## Crystals of two elements: volume per atom, minimum optical phonon frequency and maximum zone-centre phonon frequency without LO shift

Below are the volume per atom, minimum optical phonon frequency and maximum zone-centre phonon frequency without LO shift for 10 crystals of two elements, calculated with PET-MAD-S 1.6 as implemented in UPET.

```
crystal     structure  volume per atom (Å³)  min. optical phonon at Γ (cm⁻¹)  max. phonon at Γ, no LO shift (cm⁻¹)
ZnS            P6_422                 17.74                            65.43                                   337
Rb2S     antifluorite                 38.88                            80.06                                   147
MgZr3          I4/mmm                 22.77                            83.42                                   245
AlSn        NiAs type                 23.38                            89.97                                   325
Ti3S4          P6_3/m                 18.85                           108.10                                   392
ZrO2           rutile                 12.86                           110.17                                   775
TiMo3            Immm                 15.84                           177.77                                   283
Li3Cd           Fm-3m                 17.84                           183.90                                   348
ZnCu2          I4/mmm                 12.10                           192.58                                   201
CaH2         fluorite                 13.01                           725.13                                   952
```

On the whole, a higher minimum optical phonon frequency goes along with a smaller volume per atom in this set. This does not hold for AlSn and ZnS: the minimum optical phonon frequency of AlSn is higher (89.97 cm⁻¹ compared with 65.43 cm⁻¹), but its volume per atom is larger, 23.38 Å³ against 17.74 Å³. The mean volume per atom is 25.16 Å³ over the 3 crystals that contain sulfur and 16.83 Å³ over the others. The volume per atom spans from 12.10 Å³ for ZnCu2 up to 38.88 Å³ for Rb2S.